### Volume per atom, density and bulk modulus for crystals of four elements

We calculated the volume per atom, density and bulk modulus of 12 crystals of four elements with SevenNet-0+D3(BJ), using SevenNet 0.13.0, and the results are listed below.

```
crystal            volume per atom (Å³)  density (g/cm³)  bulk modulus (GPa)
BaSrHf2O6 (Cmmm)                 14.237            7.907              167.75
Bi2Sb4Te7Se2 (Cm)                30.909            7.006               43.26
ZrHf2Se4S2 (Cm)                  23.224            6.580               36.79
Sb2As2Te5Se (R3m)                28.342            6.505               46.85
MgIn4CdO8 (F-43m)                13.660            6.286              131.22
Zn4SiSnO8 (F-43m)                10.861            5.857              167.22
Na2TaNbO6 (R3)                   12.083            5.715              122.79
Ga4SbAsP2 (Pmm2)                 22.401            4.981               70.00
Ga8Te3Se3S2 (Cm)                 25.946            4.966               26.61
RbK2Nb3O9 (P3m1)                 13.523            4.800              118.92
Al6Sb3As2P (P31m)                25.162            3.894               64.50
Sc2SiGeO7 (Cm)                   12.105            3.774              139.99
```

Among these crystals, BaSrHf2O6 has the highest bulk modulus (167.75 GPa) and Ga8Te3Se3S2 the lowest (26.61 GPa). On the whole, a larger volume per atom goes with a lower bulk modulus in this table. Expect some exceptions. Not every pair follows this. For BaSrHf2O6 the volume per atom is 14.237 Å³ and the bulk modulus is 167.75 GPa. For Na2TaNbO6 they are 12.083 Å³ and 122.79 GPa. So the larger volume per atom here comes with the higher bulk modulus. The 6 crystals that contain oxygen have a mean bulk modulus of 141.31 GPa. For the others the mean is 48.00 GPa.